## A table of ionisation energy, band gap and electron affinity for films with (001) faces

For this table we took 11 films with (001) faces and ran HSE06@PBE calculations in GPAW 26.7.0 to get their ionisation energy, band gap and electron affinity. The structures we used had already been relaxed with PBEsol, a different method from the one used here.

| crystal | crystal structure | film | ionisation energy (eV) | band gap (eV) | electron affinity (eV) |
|---|---|---|---|---|---|
| GeO2(001) | P4_12_12 | 7.2 Å | 9.42 | 3.816 | 5.608 |
| PtI2(001) | P2_1/c | 10.0 Å | 6.30 | 1.120 | 5.176 |
| Bi2O3(001) | Pccn | 5.6 Å | 7.22 | 2.534 | 4.690 |
| SiGeN2O(001) | P2_1 | 9.6 Å | 7.44 | 4.135 | 3.303 |
| PbI2(001) | rutile | 4.7 Å | 6.59 | 3.287 | 3.299 |
| SiO2(001) | C2/c | 3.4 Å | 9.74 | 6.613 | 3.128 |
| Ta3N5(001) | Cmcm | 10.2 Å | 5.38 | 2.391 | 2.991 |
| MgWO4(001) | P2/c | 4.9 Å | 8.95 | 6.318 | 2.632 |
| NaMgAs(001) | P4/nmm | 14.2 Å | 3.39 | 1.690 | 1.703 |
| CsSbO2(001) | C2/c | 7.1 Å | 5.15 | 3.568 | 1.578 |
| RbF(001) | rock salt | 16.8 Å | 7.45 | 6.805 | 0.648 |

The highest ionisation energy in the table belonged to SiO2(001) (9.74 eV), and the lowest ionisation energy belonged to NaMgAs(001) (3.39 eV). Crystals whose band gap was larger usually had an ionisation energy that was higher as well, with some exceptions.

One exception was CsSbO2(001) against PtI2(001). CsSbO2(001) had the larger band gap (3.568 eV against 1.120 eV), yet its ionisation energy was lower, 5.15 eV against 6.30 eV. We grouped together the 6 crystals that contain oxygen. Their ionisation energy averaged 7.99 eV, while the other crystals averaged 5.82 eV.